### The band gaps of crystals of four elements

This table holds calculated values of the band gaps for 16 crystals of four elements, obtained with rev-vdW-DF2 in VASP 6.6.1. Before these calculations, the crystal structures are relaxed with HSE06. The mean atomic mass is given by the formula and is not a calculated result.

```
crystal      structure  mean atomic mass (u)  band gap (eV)
Zn2SiSnO6           R3                 37.35            2.5
Sc3GaInN5         Imm2                 38.94            1.1
TiZn2SnO6           R3                 39.33            2.7
YSc3InN5          Imm2                 40.86            0.6
LuYAl2O6        P4/mmm                 41.38            3.0
Zn2GeSnO6           R3                 41.81            2.0
SiGe2Sn3N8          Cm                 45.82            0.9
LaSc3InN5         Imm2                 45.86            0.2
LaLuAl2O6       P4/mmm                 46.38            3.3
HfZn2SnO6           R3                 52.40            2.5
LuAl2BiO6       P4/mmm                 53.39            2.9
AlGaTeS2          Pmm2                 57.69            2.2
MgSiSbAs           P-4                 62.27            1.0
MgSiSbAs    I2_12_12_1                 62.27            0.6
Ba2LaTaO6         C2/m                 69.05            3.6
YBiSeO2           Cmcm                 81.77            1.4
```

Ba2LaTaO6 has the largest band gap in the table, 3.6 eV, and LaSc3InN5 has the smallest, 0.2 eV. Comparing the mean atomic mass with the band gap, we see no consistent pattern in this table. LaSc3InN5 and LaLuAl2O6 have nearly the same mean atomic mass, 45.86 u and 46.38 u, but their band gap differs clearly: 0.2 eV against 3.3 eV.